Sheets that contain gallium compared by effective hole mass and minimum direct gap

This table brings together 8 sheets that contain gallium and their effective hole mass and minimum direct gap. The numbers come from r2SCAN+D3(BJ) calculations run in the unnamed code.

| crystal | form | hole mass (mₑ) | minimum direct gap (eV) |
|---|---|---|---|
| GaTeCl | single layer | 0.3 | 2.90 |
| Ga2SnI6 | single layer | 1.8 | 2.80 |
| GaS | 3 layers | 4.8 | 2.55 |
| GaInTeSe | single layer | 3.0 | 2.19 |
| ZnGa2S4 | single layer | 0.6 | 1.88 |
| Ga3In3TeSe5 | 2 layers | 3.6 | 1.60 |
| GaInS2 | 3 layers | 4.6 | 1.48 |
| Ga2TeSe | 2 layers | 0.2 | 1.39 |

The effective hole mass ranges from 0.2 mₑ for Ga2TeSe up to 4.8 mₑ for GaS. In this table, the effective hole mass and the minimum direct gap show no clear relation to each other.